For 12 point defects in crystals that contain oxygen, the gap between filled and empty levels and change in volume per atom were calculated with r2SCAN+rVV10 using the unnamed plane-wave code, and the results are collected in the table below.

```
crystal	crystal structure	defect	gap between filled and empty levels (eV)	change in volume (%)
PbO2	Pa-3	Sb-doped, cell of 24 atoms	0.000	-0.862
PbTiO3	P4mm	H-doped, cell of 30 atoms	0.000	-2.020
TiO2	I4_1/amd	2.78% H	0.000	-0.049
CuSiO3	Pmma	12.5% Al	0.000	-0.600
AlGa3O6	R3	Sn-doped, cell of 40 atoms	0.000	2.799
BaBiO3	R-3	Sn-doped, cell of 30 atoms	0.000	-2.298
Ni2SiO4	spinel	Cl-doped, cell of 28 atoms	0.000	4.989
AlAgO2	Pna2_1	Pb-doped, cell of 32 atoms	0.000	4.299
HfO2	P4_2/nmc	25% Fe	0.668	-1.020
ZnO	zinc blende	Cd-doped, cell of 32 atoms	0.964	1.980
HgO	P3_221	Pb-doped, cell of 24 atoms	1.183	0.441
Ga4GeO8	C2/m	S-doped, cell of 39 atoms	2.864	1.429
```

At 4.989 %, the change in volume per atom of Cl-doped Ni2SiO4 exceeds that of every other entry, and at -2.298 %, the change in volume per atom of Sn-doped BaBiO3 is below all the rest. There is no evident trend linking the gap between filled and empty levels to the change in volume per atom across these entries.